This table holds density, lattice parameter a and maximum atomic spin moment for 6 crystals with the rock-salt structure that contain oxygen, all calculated in VASP 6.6.1 at the r2SCAN level.

| crystal | density (g/cm³) | a (Å) | max. spin moment of an atom (μB) |
|---|---|---|---|
| VO | 6.1 | 4.17 | 2.603 |
| CoO | 6.7 | 4.21 | 2.690 |
| FeO | 6.2 | 4.26 | 3.678 |
| MnO | 5.3 | 4.45 | 4.545 |
| NdO | 8.5 | 5.01 | 3.018 |
| EuO | 8.7 | 5.04 | 6.530 |

- EuO has the largest maximum atomic spin moment, 6.530 μB. VO has the smallest, 2.603 μB.
- A larger maximum atomic spin moment generally goes with a larger lattice parameter a, though not in every case.
- Compare FeO and NdO: maximum atomic spin moment is 3.678 μB and 3.018 μB, lattice parameter a is 4.26 Å and 5.01 Å. So FeO has the larger maximum atomic spin moment but the smaller lattice parameter a.